The table below lists the lattice parameter a and density of 6 crystals with the fluorite structure, calculated with RPBE in SIESTA 5.4.2. The mean atomic mass is taken from the formula of each crystal, not from the calculations.

```
crystal,a (Å),mean atomic mass (u),density (g/cm³)
NiSi2,5.49,38.29,4.61
NiW2,5.81,142.12,14.44
SiO2,4.63,20.03,4.03
CoSi2,5.40,38.37,4.86
NiRu2,5.64,86.94,9.65
SiGe2,6.31,57.78,4.58
```

The density is highest for NiW2 and lowest for SiO2, with values of 14.44 g/cm³ and 4.03 g/cm³. Crystals with a higher mean atomic mass mostly also have a higher density.

For SiGe2 (mean atomic mass 57.78 u, density 4.58 g/cm³) and NiSi2 (mean atomic mass 38.29 u, density 4.61 g/cm³), the tendency fails: the higher mean atomic mass belongs to SiGe2, yet its density is lower. Among the 3 crystals that contain nickel, the density averages 9.57 g/cm³, while the others average 4.49 g/cm³.